**Shear modulus, elastic constant C44 and elastic constant C13 for crystals of space group P3m1 that contain tellurium**

For 11 crystals of space group P3m1 that contain tellurium, the shear modulus, elastic constant C44 and elastic constant C13 were calculated with Stillinger-Weber in LAMMPS 22 Jul 2025. The values are given below.

| crystal | shear modulus (GPa) | C44 (GPa) | C13 (GPa) |
|---|---|---|---|
| Cd6TeS5 | 35.9 | 33.17 | 32 |
| Cd8TeSe3S4 | 33.1 | 30.88 | 31 |
| Zn7CdTe2S6 | 37.2 | 28.09 | 64 |
| Zn6TeSeS4 | 35.3 | 27.95 | 67 |
| Cd4TeSe3 | 26.9 | 25.32 | 29 |
| Cd4Te2SeS | 25.1 | 23.64 | 29 |
| Hg4TeSeS2 | 18.0 | 17.53 | 41 |
| Hg6Te2Se3S | 16.7 | 15.82 | 36 |
| Hg6Te3Se2S | 16.3 | 15.06 | 35 |
| ZnCd2Hg3Te6 | 16.9 | 14.32 | 30 |
| Hg3Te2Se | 15.5 | 13.99 | 32 |

Of all entries, the shear modulus is highest for Zn7CdTe2S6, at 37.2 GPa, and lowest for Hg3Te2Se, at 15.5 GPa. A higher shear modulus tends to go with a higher elastic constant C44, though not in every case. An exception is Zn7CdTe2S6: its shear modulus is higher than that of Cd6TeS5 (37.2 GPa against 35.9 GPa), yet its elastic constant C44 is lower (28.09 GPa against 33.17 GPa).